## Formation energy, lattice parameter a and density in a set of crystals of space group Fm-3m that contain boron

The table below gives the formation energy, lattice parameter a and density of 7 crystals of space group Fm-3m that contain boron, calculated with PET-OMat-S in UPET.

| crystal | formation energy (eV/atom) | a (Å) | density (g/cm³) |
|---|---|---|---|
| ScB12 | -0.19 | 7.4054 | 2.857 |
| ZrB12 | -0.21 | 7.4039 | 3.616 |
| YB12 | -0.23 | 7.4898 | 3.456 |
| HfB12 | -0.19 | 7.3772 | 5.099 |
| ThB12 | -0.24 | 7.5949 | 5.485 |
| LaGdB12 | -0.50 | 8.2672 | 5.006 |
| Sc6TlSnB2 | -0.49 | 9.3428 | 5.005 |

- Of all entries, HfB12 shows the smallest lattice parameter a, 7.3772 Å, while Sc6TlSnB2 shows the largest, 9.3428 Å.
- Crystals with a higher formation energy tend to have a smaller lattice parameter a.
- Compare ScB12 with ZrB12: the formation energy is -0.19 eV/atom for ScB12 and -0.21 eV/atom for ZrB12, so ScB12 has the higher formation energy. Its lattice parameter a, however, is larger, 7.4054 Å against 7.4039 Å.